### Films with (100) faces that contain oxygen: calculated electron affinity, ionisation energy and band gap

Here we have 12 films with (100) faces that contain oxygen, and for each of them the electron affinity, ionisation energy and band gap as calculated with LAK. The calculations were run in VASP. The crystal structures were relaxed beforehand with r2SCAN.

```
crystal	crystal structure	film	electron affinity (eV)	ionisation energy (eV)	band gap (eV)
MgBi2O6(100)	P4_2/mnm	4.9 Å	7.04	8.18	1.144
SnO2(100)	Pbcn	9.5 Å	6.57	8.33	1.758
HfSnO4(100)	Cmmm	10.2 Å	5.80	7.55	1.748
CdSeO4(100)	Pmn2_1	13.1 Å	5.44	8.30	2.858
SnSiO4(100)	P-42_1m	9.1 Å	4.94	7.76	2.820
InHO2(100)	Pmn2_1	10.0 Å	4.52	6.75	2.227
SiO2(100)	rutile	12.6 Å	3.39	9.07	5.677
NaNO2(100)	Imm2	8.9 Å	3.10	5.80	2.698
ScTaO4(100)	I-4m2	3.9 Å	2.84	7.69	4.843
ZrO2(100)	P4_2/nmc	10.8 Å	2.11	6.17	4.064
Li2GeO3(100)	Cmc2_1	4.8 Å	1.93	6.40	4.472
RbO(100)	Immm	12.5 Å	0.71	2.14	1.425
```

No crystal in the table exceeds SiO2(100) in ionisation energy, which reaches 9.07 eV there, and none falls below RbO(100), at 2.14 eV. If we compare the ionisation energy with the electron affinity, we find that the two rise together for the most part.

One exception is SiO2(100) compared with HfSnO4(100). Although the ionisation energy of SiO2(100) is higher, at 9.07 eV against 7.55 eV, its electron affinity of 3.39 eV is smaller than the 5.80 eV of HfSnO4(100). A second exception concerns ScTaO4(100) and InHO2(100). ScTaO4(100) has the higher ionisation energy, 7.69 eV against 6.75 eV, yet its electron affinity is smaller than that of InHO2(100), 2.84 eV against 4.52 eV. Compare HfSnO4(100) with ScTaO4(100). The ionisation energy is almost equal (7.55 eV against 7.69 eV), while the electron affinity is 5.80 eV for the one and 2.84 eV for the other.